For 8 gallium-doped crystals, the table gives the change in volume per atom, distance to the site's neighbours and substitution energy. These are calculated values, obtained with PBE in VASP.

```
crystal	crystal structure	defect	change in volume (%)	mean distance to neighbours (Å)	substitution energy (eV)
YAl2	cubic Laves	Ga-doped, cell of 24 atoms	-0.25	2.79	-0.1
Pd	fcc	Ga-doped, cell of 27 atoms	-0.25	2.76	-2.1
Pt4SiGe	C2/m	Ga-doped, cell of 24 atoms	0.72	2.56	0.6
Mg3ZnO4	Cmmm	Ga-doped, cell of 32 atoms	1.70	2.17	1.4
ScNbSi2O8	I-4m2	Ga-doped, cell of 36 atoms	2.15	1.81	5.4
SiO2	I-42d	Ga-doped, +1% biaxial strain in the (001) plane, cell of 24 atoms	3.24	1.83	5.8
Al5W	P6_322	Ga-doped, cell of 36 atoms	0.06	2.80	0.3
Mg6HgSn	P4/mmm	Ga-doped, cell of 32 atoms	-0.99	3.11	0.2
```

Of all entries, Ga-doped SiO2 has the highest substitution energy (5.8 eV) and Ga-doped Pd has the lowest substitution energy (−2.1 eV). As a rough rule in this set, the larger the change in volume per atom, the higher the substitution energy, with some pairs breaking the pattern. The trend does not hold for Ga-doped Pd compared with Ga-doped Mg6HgSn. Although Ga-doped Pd has the larger change in volume per atom, −0.25 % against −0.99 %, its substitution energy of −2.1 eV is lower than the 0.2 eV of Ga-doped Mg6HgSn. Among these crystals, 3 contain oxygen. Their mean substitution energy is 4.2 eV, while the rest have a mean substitution energy of −0.2 eV.